### Results for crystals of space group C2/m that contain molybdenum: density, shear modulus and bulk modulus

I calculated the density, shear modulus and bulk modulus of 15 crystals of space group C2/m that contain molybdenum with EAM, using LAMMPS 22 Jul 2025, and the values are collected below.

| crystal | density (g/cm³) | shear modulus (GPa) | bulk modulus (GPa) |
|---|---|---|---|
| Ti3Mo4 | 7.61 | 79.40 | 170.7 |
| Zr4Fe3Mo5 | 8.52 | 86.57 | 204.9 |
| Fe2Ni2Mo | 8.63 | 58.96 | 151.0 |
| FeNi2Mo2 | 9.10 | 65.45 | 152.0 |
| TiMo6 | 9.31 | 108.25 | 227.1 |
| Ni2Mo3 | 9.41 | 76.08 | 157.4 |
| AgMo7 | 10.13 | 107.88 | 213.9 |
| TaMo7 | 11.16 | 117.16 | 258.3 |
| CoWMo2 | 11.97 | 98.73 | 216.2 |
| WMo3 | 12.43 | 131.85 | 294.5 |
| W2Mo5 | 12.75 | 132.97 | 292.6 |
| W3Mo5 | 13.55 | 136.44 | 291.1 |
| W4Mo3 | 15.29 | 142.13 | 291.5 |
| TaW2Mo | 16.45 | 122.61 | 265.0 |
| W5Mo2 | 16.60 | 147.31 | 293.2 |

The shear modulus and the bulk modulus tend to go together: a higher shear modulus mostly comes with a higher bulk modulus. An exception to this tendency: W4Mo3 has a shear modulus of 142.13 GPa, above the 131.85 GPa of WMo3, but its bulk modulus (291.5 GPa) is lower than that of WMo3 (294.5 GPa).